I calculated the gap between filled and empty levels, defect formation energy and maximum shift of a host atom of 10 point defects in crystals that contain cadmium with PBE, using VASP, and collected the results in the following table.

\begin{tabular}{lrrrrr}
\hline
crystal & crystal structure & defect & gap between filled and empty levels (eV) & defect formation energy (eV) & max. shift of a host atom (Å) \\
\hline
MgCd3S4 & Amm2 & Mg interstitial, cell of 33 atoms & 0.298 & 1.5 & 1.36 \\
Zn5CdS6 & P3m1 & S vacancy (site 1 of 6), cell of 35 atoms & 1.618 & 3.5 & 0.75 \\
ZnCd3SeS3 & P3m1 & S vacancy (site 2 of 3), cell of 31 atoms & 1.464 & 2.6 & 0.69 \\
CdHgAsI & R3m & I-on-Hg antisite, cell of 28 atoms & 0.000 & -0.2 & 0.53 \\
MgZnCdO3 & P3m1 & Li interstitial, cell of 25 atoms & 0.000 & 1.4 & 0.38 \\
AlInCdO4 & R3m & O vacancy (site 3 of 4), cell of 27 atoms & 0.000 & 5.2 & 0.28 \\
Cd3SiO5 & P4/nmm & Cd vacancy (5-fold site), cell of 35 atoms & 0.000 & 4.9 & 0.27 \\
Cd2GeSnO6 & R3 & Sn-on-Ge antisite, cell of 40 atoms & 1.134 & 0.1 & 0.18 \\
Cd3TeSeS & Imm2 & S-on-Se antisite, cell of 30 atoms & 0.441 & 0.0 & 0.10 \\
MgCdTe2 & R3m & Mg-on-Cd antisite, cell of 28 atoms & 1.372 & -0.8 & 0.05 \\
\hline
\end{tabular}

I looked for a link between gap between filled and empty levels and defect formation energy but found none that was clear in these data. The defects were neutral, and their energies were taken for atoms exchanged with the pure elements.